### Minimum direct gaps of crystals that contain oxygen

Here you find calculated minimum direct gaps for 9 crystals that contain oxygen. The method is HSE06, and the program is VASP. We did not relax the structures with the same method. The relaxation was done before, with PBEsol. The mean atomic mass does not come from the calculations. You can get it from the formula alone.

```json
[
  {"crystal": "HfGe3O8", "structure": "P2/m", "minimum direct gap (eV)": 3.40, "mean atomic mass (u)": 43.70},
  {"crystal": "NaLaTi2O6", "structure": "I-42m", "minimum direct gap (eV)": 3.62, "mean atomic mass (u)": 35.36},
  {"crystal": "Li4MgZnSiGeO8", "structure": "Pm", "minimum direct gap (eV)": 5.78, "mean atomic mass (u)": 21.63},
  {"crystal": "Cs2PbO3", "structure": "Cmcm", "minimum direct gap (eV)": 2.98, "mean atomic mass (u)": 86.84},
  {"crystal": "ZrHfTi2O8", "structure": "P422", "minimum direct gap (eV)": 4.71, "mean atomic mass (u)": 41.12},
  {"crystal": "La2GaInO6", "structure": "R3", "minimum direct gap (eV)": 5.40, "mean atomic mass (u)": 55.84},
  {"crystal": "Ba2LaNbO6", "structure": "C2/m", "minimum direct gap (eV)": 4.75, "mean atomic mass (u)": 60.25},
  {"crystal": "SiGeO4", "structure": "I4_1md", "minimum direct gap (eV)": 5.09, "mean atomic mass (u)": 27.45},
  {"crystal": "CsAgO", "structure": "Cmcm", "minimum direct gap (eV)": 2.54, "mean atomic mass (u)": 85.59}
]
```

The minimum direct gap is largest for Li4MgZnSiGeO8 (5.78 eV) and smallest for CsAgO (2.54 eV). Compare the minimum direct gap and mean atomic mass columns. Mostly, where the minimum direct gap is larger, the mean atomic mass is lower. Not all crystals follow it. La2GaInO6 has a larger minimum direct gap than NaLaTi2O6, 5.40 eV versus 3.62 eV. Its mean atomic mass, however, is higher: 55.84 u versus 35.36 u.